Using UPET 0.3.1 at the PET-MAD-S 1.6 level, I obtained the substitution energy and distance to the site's neighbours of 13 point defects in crystals that contain gallium, as listed below.

| crystal | crystal structure | defect | substitution energy (eV) | mean distance to neighbours (Å) |
|---|---|---|---|---|
| YAl4GaN6 | Cm | Pb-doped, cell of 24 atoms | 4.92 | 2.21 |
| Al3GaAsP3 | Pmm2 | Hg-doped, cell of 32 atoms | 1.73 | 2.51 |
| GaN | zinc blende | Sn-doped, cell of 32 atoms | 1.62 | 2.05 |
| Ga3SbP2 | P3m1 | Ge-doped, cell of 36 atoms | 1.34 | 2.42 |
| Ga2AsN | R3m | C-doped, cell of 28 atoms | 1.15 | 2.04 |
| GaP | zinc blende | Sb-doped, cell of 32 atoms | 1.06 | 2.56 |
| GaMo3 | Pm-3n | Zn-doped, cell of 32 atoms | 0.62 | 2.76 |
| GaPt6Sn | P4/mmm | Sb-doped, cell of 32 atoms | 0.61 | 2.86 |
| Al2Ga2InAs5 | R3m | Zn-doped, cell of 30 atoms | 0.54 | 2.45 |
| RbGaSbH | P3m1 | Bi-doped, cell of 36 atoms | 0.31 | 2.76 |
| ScGaInSb3 | I4mm | Cd-doped, cell of 30 atoms | 0.27 | 2.96 |
| GaAl3As4 | Pm | In-doped, cell of 32 atoms | 0.19 | 2.61 |
| GaIn2Sb3 | Imm2 | As-doped, cell of 30 atoms | −0.14 | 2.61 |

Among these crystals, the distance to the site's neighbours of Cd-doped ScGaInSb3 is largest, at 2.96 Å, while that of C-doped Ga2AsN is smallest, at 2.04 Å. Crystals with a larger distance to the site's neighbours mostly have a lower substitution energy. The tendency does not hold for Sb-doped GaPt6Sn and In-doped GaAl3As4: although the distance to the site's neighbours of Sb-doped GaPt6Sn (2.86 Å) is larger than that of In-doped GaAl3As4 (2.61 Å), the substitution energy of Sb-doped GaPt6Sn (0.61 eV) is higher than that of In-doped GaAl3As4 (0.19 eV).

All defects here are neutral. Their energies refer to atoms exchanged with the pure elements.